Table: volume per atom and band gap for crystals of space group R-3

Calculations with WC in SIESTA gave the volume per atom and band gap of the 9 crystals of space group R-3 listed here. The mean atomic mass is not a calculated result. It follows directly from the formula.

```
crystal,volume per atom (Å³),band gap (eV),mean atomic mass (u)
AlInTe3,29.725,0.000,104.9
CaGeH6,9.473,0.000,14.8
AlInS3,19.838,1.294,47.6
CaLa2MnO6,12.812,1.892,46.9
ZnPtF6,12.266,2.089,46.8
Li2TaNbO6,10.650,2.713,38.4
MgTiO3,10.331,3.609,24.0
HfZnO3,11.409,4.053,58.4
ZnSiO3,9.037,4.055,28.3
```

For AlInTe3 the volume per atom is 29.725 Å³. No crystal in the table goes above that. For ZnSiO3 it is 9.037 Å³, and none goes below. The mean atomic mass and the volume per atom tend to rise together in this table. A crystal with a higher mean atomic mass will most often have a larger volume per atom. A few may break the pattern. Here is a case that breaks the rule. HfZnO3 has a mean atomic mass of 58.4 u, CaLa2MnO6 one of 46.9 u. So the mean atomic mass is higher for HfZnO3. Its volume per atom is 11.409 Å³, though, and that is smaller than 12.812 Å³ for CaLa2MnO6. Now group the crystals. Take the 5 that contain oxygen. Their volume per atom averages 10.848 Å³. For the rest, the average is 17.826 Å³.